**Table of change in volume per atom and distance to the site's neighbours for point defects in crystals that contain oxygen**

We ran PBEsol calculations in VASP 6.6.1 for 17 point defects in crystals that contain oxygen and report their change in volume per atom and distance to the site's neighbours in the following table.

```
crystal,crystal structure,defect,change in volume (%),mean distance to neighbours (Å)
WMoO6,P4cc,"P-doped, cell of 32 atoms",5.825,2.33
VO2,P4_2/mnm,25% W,5.221,1.94
MgZnO2,P3m1,16.7% F,4.569,2.21
Li2O,R-3m,"Zn-doped, +1.6% biaxial strain in the (111) plane, cell of 24 atoms",4.199,2.13
TiO2,rutile,12.5% In,3.421,2.13
LiInO2,I4_1/amd,25% Mg,2.020,2.14
TlW6O18,P6mm,"Nb-doped, cell of 25 atoms",1.860,1.98
LiInO,P4/mmm,"Pb-doped, cell of 24 atoms",1.645,2.36
AlInO3,R32,25% Sn,1.615,2.21
NbAlO4,C2/m,25% Ga,1.504,1.98
Mg4CdO5,I-4m2,10% N,1.504,2.05
PbGeO3,cubic perovskite,25% Ga,1.323,2.65
Ru2BiAsO6,R3,"Pb-doped, cell of 40 atoms",1.000,2.41
LaSO,Cmce,8.33% Cl,0.753,2.86
ScAlO3,R32,"In-doped, cell of 40 atoms",0.638,2.17
NaScO2,R-3m,"Mg-doped, cell of 28 atoms",-0.636,2.14
MgCu2O3,Pmmn,8.33% N,-0.665,2.05
```

- Of all entries, P-doped WMoO6 has the largest change in volume per atom (5.825 %), while MgCu2O3 with 8.33% N has the smallest (-0.665 %).
- For these crystals, knowing the distance to the site's neighbours tells you little about the change in volume per atom.
- Compare P-doped WMoO6 (distance to the site's neighbours 2.33 Å, change in volume per atom 5.825 %) with Pb-doped LiInO (distance to the site's neighbours 2.36 Å, change in volume per atom 1.645 %): close in the first, clearly apart in the second.